The table lists the volume per atom and longitudinal speed of sound of 20 crystals that contain oxygen, calculated with r2SCAN+D3(BJ)-ATM in the unnamed code. Mean atomic masses are taken from the chemical formula rather than from the calculations.

```
crystal     structure  volume per atom (Å³)  longitudinal speed of sound (km/s)  mean atomic mass (u)
SiO2           rutile                 7.751                                12.0                  20.0
Al2O3            R-3c                 8.446                                11.0                  20.4
ZrSi3O8          P2/m                 8.935                                10.4                  25.3
Si3SnO8          Immm                 8.809                                 9.8                  27.6
HfSi3O8          P2/m                 8.870                                 9.3                  32.6
MgZnAl4O8       F-43m                 9.368                                 9.3                  23.3
ScAlO3            R3c                 9.687                                 9.2                  24.0
TiSiO4          F-43m                20.402                                 9.1                  23.3
Li3Al2GaO6       C2/m                 8.190                                 8.6                  20.0
GeO2           rutile                 9.259                                 8.5                  34.9
AlInO3            R3c                10.103                                 7.4                  38.0
ZrHfO4           Cmmm                12.657                                 7.0                  55.6
SnO2           rutile                12.025                                 7.0                  50.2
SrCaHf2O6        Cmmm                13.270                                 6.5                  58.1
Mg2Zn3CdO6       P31m                12.344                                 6.1                  37.8
ZrHfO4           Pmmn                11.126                                 5.9                  55.6
MgZn3Cd2O6       P31m                13.072                                 5.5                  45.1
KBa4P3O        I4/mcm                29.123                                 3.8                  77.5
LiAuO          I4/mmm                13.171                                 3.6                  73.3
KBa4Bi3O       I4/mcm                37.678                                 2.9                 136.8
```

The longitudinal speed of sound and the mean atomic mass tend to move in opposite directions across the table. The tendency does not hold for ZrSi3O8 and Li3Al2GaO6. Although ZrSi3O8 has a higher mean atomic mass (25.3 u, against 20.0 u for Li3Al2GaO6), its longitudinal speed of sound of 10.4 km/s is higher than the 8.6 km/s of Li3Al2GaO6. The longitudinal speed of sound ranges from 2.9 km/s for KBa4Bi3O to 12.0 km/s for SiO2.